Table of band gaps for crystals of space group Cm

The 9 crystals of space group Cm below are listed with their band gaps, computed by PBEsol in Quantum ESPRESSO 7.5. Structures: relaxed with PBE prior to these calculations. Mean atomic masses are derived from the formulas, not from the calculations. Whether each of these crystals can actually be made is not determined by such calculations, and some are known only on paper.

| crystal | mean atomic mass (u) | band gap (eV) |
|---|---|---|
| Na3LiC2O6 | 16 | 3.728 |
| Al5GaN6 | 24 | 3.498 |
| ZrTi3O8 | 30 | 2.806 |
| Ta3NbN4O4 | 63 | 1.977 |
| AlGa2InO6 | 38 | 1.557 |
| Nb2SbPS2 | 67 | 0.000 |
| Hg5Te3Se2 | 154 | 0.000 |
| GePb4C3 | 117 | 0.000 |
| Al5Cu3AgAu | 63 | 0.000 |

For the 4 members that contain oxygen, the mean band gap is 2.517 eV. For all other members it is 0.700 eV. The table shows a broad inverse relation between mean atomic mass and band gap: a higher mean atomic mass usually accompanies a smaller band gap. The trend does not hold for Ta3NbN4O4 relative to AlGa2InO6: mean atomic mass 63 u against 38 u, band gap 1.977 eV against 1.557 eV. The crystal with the higher mean atomic mass thus has the larger band gap.